The table below lists the band gap and formation energy of 15 crystals that contain cadmium. All values were calculated with LDA in CP2K.

\begin{tabular}{lrr}
\hline
crystal & band gap (eV) & formation energy (eV/atom) \\
\hline
TiZnCdSnO6 (R3) & 2.42 & -2.1154 \\
CdTiO3 (Imma) & 1.92 & -2.5170 \\
Zn3CdS4 (P-4m2) & 1.59 & -0.8620 \\
Mg3Cd3Se2S4 (P3m1) & 1.45 & -0.9675 \\
CdHgI4 (P-4m2) & 1.36 & -0.7675 \\
Mg6CdTe4Se3 (R3m) & 1.06 & -0.8818 \\
ZnCd3S4 (P3m1) & 1.02 & -0.7086 \\
ZnCd3Te4 (P-43m) & 0.81 & -0.3781 \\
MgCdHgS3 (P3m1) & 0.56 & -0.7892 \\
CdZnS2 (P-6m2) & 0.41 & -0.5850 \\
Cd4Te3S (Cm) & 0.27 & -0.4129 \\
Cd2SeS (P4/nmm) & 0.00 & -0.5128 \\
Cd6Sn2TeSe7 (Pm) & 0.00 & -0.4232 \\
Ca2CdSb (Amm2) & 0.00 & -0.7576 \\
HgCdTe2 (P3m1) & 0.00 & -0.2509 \\
\hline
\end{tabular}

Of the crystals in the table, HgCdTe2 has the highest formation energy, -0.2509 eV/atom, and CdTiO3 has the lowest, -2.5170 eV/atom. When we compare band gap and formation energy, we find that they tend to move in opposite directions: a larger band gap mostly goes with a lower formation energy. Not every crystal fits this picture. For ZnCd3Te4 the band gap is 0.81 eV, which is larger than the 0.00 eV of Ca2CdSb, but for Ca2CdSb the formation energy is -0.7576 eV/atom, and that of ZnCd3Te4, -0.3781 eV/atom, is higher. Of the crystals in the table, 5 contain tellurium. Their mean formation energy is -0.4694 eV/atom, whereas the remaining crystals have a mean of -1.0583 eV/atom.